This entry collects 7 crystals of the WC type. For each one, the minimum optical phonon frequency and lattice parameter a were calculated with PBEsol, and the runs were done in GPAW 26.7.0.

```
crystal  min. optical phonon at Γ (cm⁻¹)  a (Å)
VAl                                  202  2.736
NbAl                                 177  2.912
LiPb                                 176  3.394
TaAl                                 174  2.910
InAg                                  75  3.184
ZnHg                                  73  3.226
HgPb                                  25  3.423
```

At 3.423 Å, HgPb tops the table in lattice parameter a, while VAl sits at the bottom with 2.736 Å. The minimum optical phonon frequency mostly runs against the lattice parameter a. Crystals whose lattice parameter a is larger generally show a lower minimum optical phonon frequency.

There are exceptions, LiPb among them. Its lattice parameter a (3.394 Å) is larger than that of InAg (3.184 Å), while its minimum optical phonon frequency (176 cm⁻¹) is higher than that of InAg (75 cm⁻¹). If you separate out the 3 crystals that contain aluminium, their mean lattice parameter a comes to 2.853 Å. The remaining crystals have a mean of 3.307 Å.